Calculations with r2SCAN in VASP supply the density, formation energy and band gap of 8 crystals of space group Cm, and the table collects the results.

```
crystal     density (g/cm³)  formation energy (eV/atom)  band gap (eV)
ZrHfC2                 9.56                       -1.12           0.00
NbW2Si5Ge              8.84                       -0.29           0.00
HfTaC2                13.59                       -0.99           0.00
Zn3CuO4                5.71                       -1.34           0.00
CdSnO3                 7.38                       -1.54           0.74
Cd4Te2SeS              5.46                       -0.64           0.90
MnCdSe2                5.00                       -0.84           1.46
Ba2SrTi3O9             5.69                       -3.46           2.56
```

The two ends of the table in density are HfTaC2, with 13.59 g/cm³, and MnCdSe2, with 5.00 g/cm³, the former having the highest density and the latter the lowest density. If we order the crystals by band gap, we see that those with a larger band gap mostly have a lower density, though not in every case. A counterexample is provided by CdSnO3, whose band gap of 0.74 eV is larger than the 0.00 eV of Zn3CuO4, while its density (7.38 g/cm³) is nevertheless higher than the 5.71 g/cm³ of Zn3CuO4. A mean density of 5.95 g/cm³ is found for the 3 crystals that contain cadmium, against 8.68 g/cm³ for all the rest.